Calculated band gap and lattice parameter a of crystals of space group P3m1 that contain nitrogen

The band gap and lattice parameter a shown below were computed for 10 crystals of space group P3m1 that contain nitrogen using rSCAN in GPAW.

| crystal | band gap (eV) | a (Å) |
|---|---|---|
| In3P2N | 0.00 | 3.9585 |
| Ga3P2N | 0.00 | 3.6639 |
| Al3P2N | 0.57 | 3.6102 |
| YAlN2 | 2.28 | 3.4598 |
| ScAlN2 | 3.62 | 3.3192 |
| InAlN2 | 1.41 | 3.3055 |
| YAl2GaN4 | 2.66 | 3.2717 |
| Al2GaInN4 | 1.72 | 3.2270 |
| ScAl2GaN4 | 3.42 | 3.2196 |
| GaAlN2 | 3.40 | 3.1597 |

The band gap and the lattice parameter a broadly move in opposite directions: where the band gap is larger, the lattice parameter a is usually smaller. An example of an exception is provided by ScAlN2 and Al2GaInN4. The band gap is larger for ScAlN2 (3.62 eV) than for Al2GaInN4 (1.72 eV), but the lattice parameter a is larger for ScAlN2, at 3.3192 Å against 3.2270 Å.